We take 7 crystals of space group I-42d that contain arsenic and compare their band gap, lattice parameter a and c-axis lattice thermal conductivity at 300 K, calculated with PBEsol using VASP. The mean atomic mass is not a calculated result. It follows directly from the formula.

```
crystal  mean atomic mass (u)  band gap (eV)   a (Å)  c-axis lattice thermal conductivity at 300 K (W/(m K))
BeGeAs2                 57.87          0.535  5.3851                                                    40.5
ZnGeAs2                 71.96          0.146  5.6610                                                    18.5
GaAlAs2                 61.64          1.174  5.6730                                                    32.8
MgSiAs2                 50.56          1.061  5.9359                                                    11.2
CdGeAs2                 83.72          0.000  5.9521                                                     6.5
MgGeAs2                 61.69          0.679  5.9724                                                     9.2
In2BiAs                128.39          0.000  6.4172                                                     3.9
```

C-axis lattice thermal conductivity at 300 K and lattice parameter a roughly move against each other: where the c-axis lattice thermal conductivity at 300 K is higher, the lattice parameter a is mostly smaller. The trend fails for GaAlAs2 and ZnGeAs2. GaAlAs2 leads in c-axis lattice thermal conductivity at 300 K, 32.8 W/(m K) to 18.5 W/(m K), and yet its lattice parameter a of 5.6730 Å is larger than the 5.6610 Å of ZnGeAs2.